**Change in volume per atom and distance to the site's neighbours of point defects in crystals that contain tin**

Below are calculated values of the change in volume per atom and distance to the site's neighbours for 17 point defects in crystals that contain tin. The method throughout was PBEsol, run in VASP 6.6.1.

```
crystal    crystal structure                                                              defect  change in volume (%)  mean distance to neighbours (Å)
NaSn2                   C2/m                                          Pb-doped, cell of 24 atoms                  0.74                            3.003
Ag12Sn3Sb               Pmm2                                                            4.17% Mg                  0.53                            2.968
CsRbSnI6               F-43m                                                            16.7% Te                 −5.69                            2.872
Si4Ge3Sn5               P3m1                                                              20% Sb                  1.44                            2.737
Si2GeSn2                Imm2                                                            12.5% In                  2.73                            2.671
BaAg2SnS4               I222                                          Bi-doped, cell of 32 atoms                  0.18                            2.662
CdCu2SnS4              I-42m                                          Bi-doped, cell of 32 atoms                  1.40                            2.631
ZnSnP2                 I-42d                                          Pb-doped, cell of 40 atoms                  0.52                            2.597
Si5Sn                   P3m1                                                              20% Ga                  2.26                            2.430
Si2Sn                   F222  P-doped, +1.6% biaxial strain in the (110) plane, cell of 30 atoms                 −0.35                            2.403
Si7Sn                  P-4m2                                                            3.57% Ga                  0.35                            2.395
Si4Sn                  I-4m2                                                            6.25% Co                 −2.36                            2.315
Rh3Sn2S2                R-3m                                           P-doped, cell of 28 atoms                 −0.26                            2.279
SrSnO3                  Imma                                          In-doped, cell of 30 atoms                  1.39                            2.134
Si2GeSnO8               Immm                                                              25% Al                  1.81                            1.900
ZrSn3O8                 Immm                                          Si-doped, cell of 24 atoms                 −4.58                            1.868
SnC                     P3m1                                                             8.33% N                  0.19                            1.525
```

Distance to the site's neighbours runs from 1.525 Å for SnC with 8.33% N up to 3.003 Å for Pb-doped NaSn2. No obvious pattern links the distance to the site's neighbours of these crystals to their change in volume per atom. With a distance to the site's neighbours of 1.900 Å, Si2GeSnO8 with 25% Al is very near Si-doped ZrSn3O8 at 1.868 Å. The change in volume per atom is another matter: 1.81 % against −4.58 %.